# Computed values of volume per atom and density for crystals that contain tin

I used VASP with PBEsol to calculate the volume per atom and density for 7 crystals that contain tin. The table gives the values I obtained.

```
crystal       structure  volume per atom (Å³)  density (g/cm³)
Si5GeSn2           P3m1                 23.25             4.02
Si3Ge2Sn5           R3m                 27.58             4.96
PtSn3S8            R-3m                 22.53             4.96
Sr3Nb2SnO9       P4/mmm                 13.14             5.99
Ti2SnPbO6          Amm2                 12.40             6.93
AlNi2Cu3AgSn       Pmm2                 13.14             8.87
CuAu2Sn3           C2/m                 21.11            10.67
```

There is a rough trend in the table. The crystals with a higher density usually have a smaller volume per atom. An example that breaks the pattern is CuAu2Sn3 compared with Ti2SnPbO6. Its density (10.67 g/cm³) is higher than that of Ti2SnPbO6 (6.93 g/cm³), and still its volume per atom (21.11 Å³) is larger than the 12.40 Å³ of Ti2SnPbO6.

At first it seemed odd to me that CuAu2Sn3 is denser than Ti2SnPbO6 while having the larger volume per atom. The explanation is that the atoms in CuAu2Sn3 weigh 136 u on average, against 52 u for Ti2SnPbO6, and density is mean atomic mass divided by volume per atom. At the top of the range for volume per atom is Si3Ge2Sn5 with 27.58 Å³, and at the bottom is Ti2SnPbO6 with 12.40 Å³.